### Computed mean nearest-neighbour distance and surface energy for films with (001) faces that contain oxygen

The table lists the mean nearest-neighbour distance and surface energy of 19 films with (001) faces that contain oxygen, all calculated with SevenNet-l3i5 in SevenNet 0.13.0.

```
crystal         crystal structure    film  mean nearest-neighbour distance (Å)  surface energy (J/m²)
AlPO4(001)                   P2_1   9.0 Å                                 1.57                    0.9
RuO2(001)                  rutile  15.5 Å                                 1.94                    2.0
MgTi2O5(001)                 Cmcm  15.2 Å                                 1.87                    1.0
SrMgO2(001)                  Pnma  16.3 Å                                 2.14                    1.0
YNbO4(001)                   P2/c  10.6 Å                                 1.97                    0.8
Ga2O3(001)                   C2/m   5.6 Å                                 1.85                    0.7
ScAl2InO6(001)             P2_1/c   5.1 Å                                 1.87                    0.9
BaO(001)                rock salt  13.7 Å                                 2.69                    0.3
ZnSnO3(001)                  C2/m   7.5 Å                                 1.98                    0.8
HfO2(001)                  rutile   4.8 Å                                 1.99                    2.2
RhO2(001)                  rutile   6.2 Å                                 1.88                    1.6
HfTiO4(001)                  P2_1  10.1 Å                                 1.96                    2.1
LiAlO2(001)              P4_12_12   9.4 Å                                 1.78                    1.6
CdO(001)                rock salt   7.0 Å                                 2.35                    0.5
SiO2(001)                P4_12_12   5.3 Å                                 1.58                    1.9
NiWO4(001)                   P2/c   7.4 Å                                 1.87                    1.2
TiO2(001)                I4_1/amd   7.2 Å                                 1.95                    1.0
Mg4ZnO5(001)                 Immm   7.5 Å                                 2.06                    2.1
CaMoO4(001)                I4_1/a  11.3 Å                                 1.90                    0.4
```

For these crystals, knowing the mean nearest-neighbour distance says little about the surface energy.